### Net spin moment per atom, formation energy and volume per atom, computed for crystals of space group P3m1

The table lists net spin moment per atom, formation energy and volume per atom for 6 crystals of space group P3m1. All values were calculated at the PBEsol level with VASP.

```
crystal     net moment per atom (μB)  formation energy (eV/atom)  volume per atom (Å³)
Co2Ni2SiGe                     0.036                       -0.39                10.841
KErZnH6                        0.302                       -0.21                 9.877
Ni2AgRh                        0.463                        0.21                12.936
In2CoNi                        0.482                        0.37                16.748
GaCo3Cu4                       0.595                        0.10                11.437
CdCoO2                         0.758                       -0.76                13.417
```

Net spin moment per atom ranges from 0.036 μB for Co2Ni2SiGe to 0.758 μB for CdCoO2. The data show a general tendency for net spin moment per atom to increase as volume per atom increases. Co2Ni2SiGe departs from the tendency relative to KErZnH6: volume per atom 10.841 Å³ against 9.877 Å³, net spin moment per atom 0.036 μB against 0.302 μB. Its net spin moment per atom is thus smaller although its volume per atom is larger.